# Calculated band gap, volume per atom and effective electron mass of crystals of space group Cc that contain selenium

Listed are 9 crystals of space group Cc that contain selenium with their band gap, volume per atom and effective electron mass, as calculated with PBE in VASP 6.6.1.

```
crystal    band gap (eV)  volume per atom (Å³)  electron mass (mₑ)
SiGeSnSe6            1.1                29.949               0.334
Cs5KZnSe4            1.5                40.989               0.303
GaSbSe3              1.1                29.344               0.580
In2Se3               0.6                31.222               0.123
LiPSe2               0.9                21.998               0.392
AlAgSeS              1.5                23.352               0.170
Cd3TeSeS             0.5                30.456               0.066
GaCuSeS              0.4                20.862               0.071
Al2Se3               2.0                25.886               0.208
```

No consistent connection between band gap and volume per atom appears in the table. GaCuSeS has the smallest volume per atom (20.862 Å³), and Cs5KZnSe4 the largest (40.989 Å³).